This section reports mean nearest-neighbour distance and density of 9 crystals with the rock-salt structure, computed with PET-MAD-S 1.6 in UPET 0.3.1. The column of mean atomic mass is included for reference and is determined by composition alone.

```
crystal,mean atomic mass (u),mean nearest-neighbour distance (Å),density (g/cm³)
RbI,106.2,3.6994,3.5
LaO,77.5,2.5747,7.5
MgTe,76.0,2.9765,4.8
SiSn,73.4,2.8276,5.4
LiI,66.9,2.9942,4.1
LiBr,43.4,2.7347,3.5
LiCl,21.2,2.5601,2.1
LiF,13.0,2.0027,2.7
BeO,12.5,1.8098,3.5
```

Crystals with a larger mean nearest-neighbour distance tend to have a higher mean atomic mass as well, though not in every case. The tendency does not hold for LiI compared with LaO. With a larger mean nearest-neighbour distance (2.9942 Å, against 2.5747 Å for LaO), LiI has a lower mean atomic mass, 66.9 u against 77.5 u. In this table the mean nearest-neighbour distance is largest for RbI and smallest for BeO, with values of 3.6994 Å and 1.8098 Å.